We look at 11 rhenium-doped crystals that contain oxygen in this table. The columns hold the gap between filled and empty levels and change in volume per atom. Every value was calculated with the unnamed plane-wave code using PBEsol.

```
crystal	crystal structure	defect	gap between filled and empty levels (eV)	change in volume (%)
ZrO2	P4_2/nmc	Re-doped, cell of 48 atoms	0.00	-1.1
HfO2	P4_2/nmc	Re-doped, cell of 48 atoms	0.00	-1.1
LaYNb2O8	C2	Re-doped, cell of 24 atoms	0.49	-0.6
HfSiO4	I4_1/amd	Re-doped, cell of 48 atoms	0.30	-0.5
LiNbO3	R3c	Re-doped, cell of 70 atoms	1.20	-0.4
ScTaO4	P2/c	Re-doped, cell of 24 atoms	0.16	-0.3
TaInO4	P2/c	Re-doped, cell of 24 atoms	0.23	-0.1
LaNbO4	I4_1/a	Re-doped, cell of 48 atoms	0.53	0.0
MgO	rock salt	Re-doped, cell of 54 atoms	0.00	0.5
Bi2SeO2	I4/mmm	Re-doped, cell of 45 atoms	0.00	0.6
NiO	R-3m	Re-doped, cell of 28 atoms	0.00	3.0
```

Split the table in two. The 3 crystals that contain niobium have a mean gap between filled and empty levels of 0.74 eV. The others have a mean of 0.09 eV. In this table, knowing the gap between filled and empty levels of a crystal tells you little about its change in volume per atom. The two are not clearly linked.